The table below lists the minimum direct gap and density of 20 crystals of four elements, as they were calculated with PBE in VASP 6.6.1.

```
crystal      structure  minimum direct gap (eV)  density (g/cm³)
KTaSO2          P4/mmm                    0.991            5.814
LuYGa2O6         I-42m                    3.743            7.458
ZnPb3Se2S2      I4/mmm                    0.290            7.175
Sc2AlGa2N5        I4mm                    0.381            5.246
ZrHfTi2O8          I-4                    3.276            6.264
BeCd2HgSe4          Pm                    0.460            5.891
MgCd2Se2S        P-3m1                    0.948            5.575
MgSi2GeO6           R3                    3.646            3.152
Ba2Hf3PbO9      P4/mmm                    3.456            8.769
YInSi2O7            C2                    3.481            4.373
CaCdC2O6           R-3                    4.078            3.654
Y3Al2BN6          P3m1                    1.893            4.168
Zn2CdHg2S5        Imm2                    0.553            5.602
MgIn4CdO8        F-43m                    1.375            6.175
La2Zr3ZnO10      I-4m2                    2.771            5.569
MgScGaO4           R3m                    3.130            4.149
ZrTa2CdO8           Cm                    3.331            7.100
Al6SbAs3P2          Cm                    1.311            3.350
Y3Sc4GaN8           Pm                    0.377            5.151
ZrHf2SiS8           Cm                    1.186            4.281
```

- Between the minimum direct gap and the density, no clear relation could be made out for these crystals.
- Averaged over the 3 crystals that contain silicon, the density came to 3.935 g/cm³, against 5.712 g/cm³ for the remaining crystals.
- The crystals Ba2Hf3PbO9 and YInSi2O7 had nearly the same minimum direct gap, 3.456 eV and 3.481 eV, but clearly different values of the density: 8.769 g/cm³ and 4.373 g/cm³.

As a rule, PBE yields slightly too large volumes and hence slightly too low densities.